## Calculated Poisson's ratio and longitudinal speed of sound for crystals that contain molybdenum

The table lists the Poisson's ratio and longitudinal speed of sound of 8 crystals that contain molybdenum, calculated with PBEsol in the unnamed code.

| crystal | structure | Poisson's ratio | longitudinal speed of sound (km/s) |
|---|---|---|---|
| NbMoSi4 | C2/m | 0.1907 | 8.23 |
| TiAl5AgMo | P4/mmm | 0.2498 | 6.65 |
| TiNbRhMo | F-43m | 0.3112 | 6.18 |
| NbCo4Mo | C2/m | 0.3260 | 6.16 |
| NbMo | CsCl type | 0.3321 | 6.03 |
| Pt2WMo5 | P-4m2 | 0.3489 | 5.46 |
| Ti2TaMoSi4 | Pmm2 | 0.3584 | 5.99 |
| ScVMo2 | P2/m | 0.3648 | 5.64 |

The calculated Poisson's ratio was highest for ScVMo2 (0.3648) and lowest for NbMoSi4 (0.1907). A higher longitudinal speed of sound generally went together with a lower Poisson's ratio. Ti2TaMoSi4 was an exception when compared with Pt2WMo5. Its longitudinal speed of sound was higher, 5.99 km/s against 5.46 km/s, and yet its Poisson's ratio was higher, 0.3584 against 0.3489.